Here we turn to 14 crystals of space group R3m that contain silicon. Their volume per atom and density of states near the Fermi level, as listed in the table, come from calculations with PBEsol performed in SIESTA 5.4.2.

```
crystal	volume per atom (Å³)	DOS within 0.2 eV of the Fermi level (states/eV per atom)
SiGeSn2	28.2	0.18
SiGe2Sn	25.3	0.04
Si2GeSn	24.3	0.06
Si3Ge4Sn	23.5	0.05
Si3Ge4Pb2C	22.8	0.23
Si2Ge3Sn2C	22.2	0.23
NbSi4Ge4C	19.4	0.42
Si6SnC	18.9	0.10
Si8GeC	18.5	0.09
ZrTaSiC	14.7	0.62
Si3C	14.4	0.22
CoNiPt2Si2	14.1	0.70
HfVSiC	13.3	0.66
CrMoSiC	11.6	0.83
```

Crystals with a higher density of states near the Fermi level tend to have a smaller volume per atom. A comparison of Si3Ge4Pb2C with Si8GeC runs the other way. With 0.23 states/eV per atom against 0.09 states/eV per atom, the density of states near the Fermi level of Si3Ge4Pb2C is higher, while its volume per atom, 22.8 Å³ against 18.5 Å³, is larger. No crystal in the table exceeds SiGeSn2 in volume per atom (28.2 Å³), and none falls below CrMoSiC (11.6 Å³). Splitting the table, one finds a mean volume per atom of 23.0 Å³ among the 8 crystals that contain germanium and of 14.5 Å³ among the others.